Calculated outward shift of the neighbours and maximum shift of a host atom of point defects in crystals that contain aluminium

Listed below are 16 point defects in crystals that contain aluminium together with their outward shift of the neighbours and maximum shift of a host atom. These values were obtained from calculations with PBE performed in VASP 6.6.1.

```
crystal      crystal structure                                                                          defect  mean outward shift of neighbours (Å)  max. shift of a host atom (Å)
AlGa4In3As8                 Pm                               Al-on-Ga antisite (site 4 of 4), cell of 32 atoms                                 -0.01                           0.01
AlGaAsN                    R3m                                             Al-on-Ga antisite, cell of 28 atoms                                 -0.03                           0.04
AlRuW                     P3m1                                              W-on-Ru antisite, cell of 27 atoms                                  0.02                           0.07
Al3GaO6                     R3                               Ga-on-Al antisite (site 1 of 3), cell of 40 atoms                                  0.06                           0.07
YAl2GaN4                  P3m1                                      N vacancy (next to 1 Al), cell of 31 atoms                                 -0.03                           0.09
LiAlO2                    R-3m                                                    Li vacancy, cell of 63 atoms                                  0.05                           0.10
GaAlAs2                     Cm                                      Al vacancy (site 3 of 3), cell of 23 atoms                                 -0.08                           0.14
Al2SbAs                    R3m                                             As-on-Sb antisite, cell of 28 atoms                                 -0.15                           0.15
Al2Ru                   I4/mmm                                                    Al vacancy, cell of 26 atoms                                 -0.02                           0.17
AlGaIn2O6                   R3                                             In-on-Al antisite, cell of 40 atoms                                  0.17                           0.21
AlIn2As2P                 P3m1                            As vacancy (next to 1 Al and 3 In), cell of 23 atoms                                 -0.19                           0.35
AlGa2Sb3                  P3m1                                                    Al vacancy, cell of 23 atoms                                 -0.28                           0.36
Al2GaSb2As                  Cm                                      Al vacancy (site 1 of 4), cell of 23 atoms                                 -0.29                           0.37
Al5As4P                    R3m                                                     P vacancy, cell of 39 atoms                                 -0.15                           0.51
Al5GaInAs7                  Cm                                      As vacancy (site 3 of 7), cell of 27 atoms                                 -0.24                           0.62
Al2PN                       Cm  Al-on-P antisite, −2.25% biaxial strain in the (10-10) plane, cell of 32 atoms                                 -0.12                           0.77
```

The largest maximum shift of a host atom in the table was found for the Al-on-P antisite in Al2PN (0.77 Å), the smallest for the Al-on-Ga antisite in AlGa4In3As8 (0.01 Å). Crystals with a larger outward shift of the neighbours generally had a smaller maximum shift of a host atom. A comparison of the In-on-Al antisite in AlGaIn2O6 and the Al-on-Ga antisite in AlGaAsN gave a contrary result: the In-on-Al antisite in AlGaIn2O6 had a larger outward shift of the neighbours (0.17 Å, against -0.03 Å for the Al-on-Ga antisite in AlGaAsN), but its maximum shift of a host atom was larger (0.21 Å, against 0.04 Å). For the rest of the table the mean maximum shift of a host atom was 0.18 Å, whereas for the 3 crystals that contain phosphorus it was 0.54 Å.